Crystals with the half-Heusler structure: elastic constant C44 and linear thermal expansion coefficient at 300 K

Below you'll find the elastic constant C44 and linear thermal expansion coefficient at 300 K of 19 crystals with the half-Heusler structure. Everything was calculated in VASP 6.6.1 at the PBEsol level.

```
crystal  C44 (GPa)  linear thermal expansion at 300 K (×10⁻⁶/K)
RuMoSi       100.1                                         5.09
VFeSb         47.7                                         7.38
ZrCoAs        82.9                                         7.60
YAuPb         41.9                                        11.40
LiInSi        47.9                                        14.39
AlCuAg         7.5                                        14.48
RuWSi        107.8                                         4.66
LuNiSb        61.3                                        10.28
NbFeSb        71.0                                         6.52
ZrRuSb        44.0                                         7.59
YNiSb         52.2                                        10.59
TiPtSi        96.2                                         6.31
NbFeAs        98.8                                         6.38
LuPtSb        59.2                                         9.22
ScPtSb        67.5                                         8.60
NbFeBi        43.8                                         7.64
CoPtSi        61.0                                         7.24
NbCoSb        54.4                                         8.55
YNiBi         46.7                                        11.39
```

Elastic constant C44 and linear thermal expansion coefficient at 300 K mostly pull in opposite directions in this table. It doesn't hold for LuNiSb compared with VFeSb. Its elastic constant C44 is higher (61.3 GPa against 47.7 GPa), yet its linear thermal expansion coefficient at 300 K, at 10.28 ×10⁻⁶/K, is larger than that of VFeSb, at 7.38 ×10⁻⁶/K. Compare YNiSb with NbFeBi as well: YNiSb has a higher elastic constant C44, 52.2 GPa against 43.8 GPa, and still its linear thermal expansion coefficient at 300 K of 10.59 ×10⁻⁶/K is larger than the 7.64 ×10⁻⁶/K we get for NbFeBi. The elastic constant C44 of VFeSb is 47.7 GPa, that of LiInSi is 47.9 GPa, so hardly any difference. Their linear thermal expansion coefficient at 300 K, though, is 7.38 ×10⁻⁶/K versus 14.39 ×10⁻⁶/K. Averaged over the 3 crystals that contain ruthenium, linear thermal expansion coefficient at 300 K comes to 5.78 ×10⁻⁶/K. For all the others it's 9.25 ×10⁻⁶/K.